For 14 films that contain palladium, the work function and surface energy were calculated with r2SCAN, using VASP, and the results are collected in the table.

```
crystal	crystal structure	film	work function (eV)	surface energy (J/m²)
Cu4Pd(010)	I4/m	7.3 Å	4.56	1.675
Pd2Pt7(0001)	P-31m	13.5 Å	5.77	1.568
CoNiPdSi6(100)	Imm2	5.7 Å	4.92	1.453
PdPtAs4(100)	P-1	12.6 Å	4.94	1.367
GaNiPdAs(010)	Pmn2_1	16.9 Å	4.93	1.360
ZrPd7As2(100)	I4/mmm	8.1 Å	4.53	1.323
Ag2Pd3Sn(010)	C2/m	4.2 Å	4.59	1.213
AgAu3Pd2(100)	C2/m	6.9 Å	5.23	1.084
Ag2PdO2(010)	Immm	4.5 Å	4.96	0.936
LiMgPdSn(110)	F-43m	6.8 Å	3.91	0.931
Pd2As(10-10)	P-62m	11.6 Å	4.82	0.875
PdTe2(111)	Pa-3	7.6 Å	4.94	0.474
Pd2Te3(11-20)	R-3	10.6 Å	5.04	0.383
PdSe2(001)	Pa-3	9.4 Å	4.96	0.264
```

The highest surface energy in this set belongs to Cu4Pd(010) (1.675 J/m²) and the lowest to PdSe2(001) (0.264 J/m²). Sorting by work function does not put the surface energy values into any recognisable order. CoNiPdSi6(100) and PdSe2(001) have nearly the same work function, 4.92 eV and 4.96 eV, but clearly different surface energy: 1.453 J/m² against 0.264 J/m².